**Calculated formation energy and minimum optical phonon frequency for crystals of space group P4/mmm**

This table covers 8 crystals of space group P4/mmm. It gives their formation energy and minimum optical phonon frequency, calculated with SevenNet-0. The program was SevenNet 0.13.0. The mean atomic mass is taken directly from the formula.

| crystal | formation energy (eV/atom) | min. optical phonon at Γ (cm⁻¹) | mean atomic mass (u) |
|---|---|---|---|
| LuYSc2O6 | -3.031 | -340.56 | 45 |
| Sc2HfPbO6 | -2.539 | -255.42 | 57 |
| HfTiAsC | -0.399 | -215.63 | 78 |
| SrCaRu2O6 | -1.725 | -214.03 | 43 |
| CaOsSeO2 | -1.229 | -193.77 | 68 |
| Ta3WMo2 | -0.262 | 64.38 | 153 |
| FeNi6Pt | -0.005 | 102.80 | 75 |
| FeNi | -0.056 | 172.81 | 57 |

The formation energy and the minimum optical phonon frequency tend to rise together. A higher formation energy usually comes with a higher minimum optical phonon frequency. Not every pair fits. For HfTiAsC the formation energy is -0.399 eV/atom and the minimum optical phonon frequency is -215.63 cm⁻¹. For SrCaRu2O6 they are -1.725 eV/atom and -214.03 cm⁻¹. The minimum optical phonon frequency of HfTiAsC is lower, although its formation energy is higher. The mean minimum optical phonon frequency is -250.94 cm⁻¹ for the 4 crystals that contain oxygen, and 31.09 cm⁻¹ for the rest.

In this table a negative frequency stands for an imaginary one. An imaginary frequency means the structure is not stable in this form. The calculations describe each crystal but not its preparation. Some of these crystals are purely theoretical.